# Table of density, effective hole mass and volume per atom for crystals of four elements

Below are 18 crystals of four elements with their density, effective hole mass and volume per atom, all computed with PW91 using SIESTA.

| crystal | density (g/cm³) | hole mass (mₑ) | volume per atom (Å³) |
|---|---|---|---|
| Li4SiGeO6 (Cm) | 2.9 | 2.70 | 10.653 |
| Si2GeSnO8 (P1) | 3.5 | 3.09 | 14.874 |
| Al2InAsP2 (P3m1) | 3.5 | 0.25 | 23.838 |
| LiZnAlF6 (P312) | 3.8 | 2.34 | 10.482 |
| Cs2Sn2Br3Cl3 (Amm2) | 3.9 | 0.14 | 36.326 |
| TaNbV2O10 (Amm2) | 4.0 | 1.77 | 15.847 |
| SrGaSiH (P3m1) | 4.0 | 0.40 | 19.223 |
| Mg2Zn2GeO5 (R3m) | 4.2 | 4.07 | 13.218 |
| Mg2HgSeS2 (Imm2) | 4.2 | 0.89 | 25.965 |
| MgCd3Se2S2 (Cm) | 4.4 | 0.30 | 27.233 |
| CaZrAl2O6 (P4/mmm) | 4.7 | 0.78 | 10.019 |
| Mg2Zn2CdO5 (R3m) | 4.7 | 1.03 | 13.226 |
| La4Se3S2O2 (Amm2) | 5.2 | 1.28 | 25.782 |
| Be2HgSeS2 (Imm2) | 5.3 | 0.73 | 18.733 |
| MgZn3Cd2O6 (Cm) | 5.5 | 0.44 | 13.691 |
| YTi2AuO6 (Pmn2_1) | 6.5 | 3.39 | 12.203 |
| LuSc2BiO6 (R32) | 7.3 | 3.06 | 12.968 |
| Ti2Pt2SiGe (P-4m2) | 9.2 | 0.71 | 17.590 |

Crystals with a larger volume per atom tend to have a smaller effective hole mass. Not every pair fits. Although the volume per atom of Si2GeSnO8 is larger than that of CaZrAl2O6 (14.874 Å³, 10.019 Å³), its effective hole mass, 3.09 mₑ, is larger than the 0.78 mₑ of CaZrAl2O6.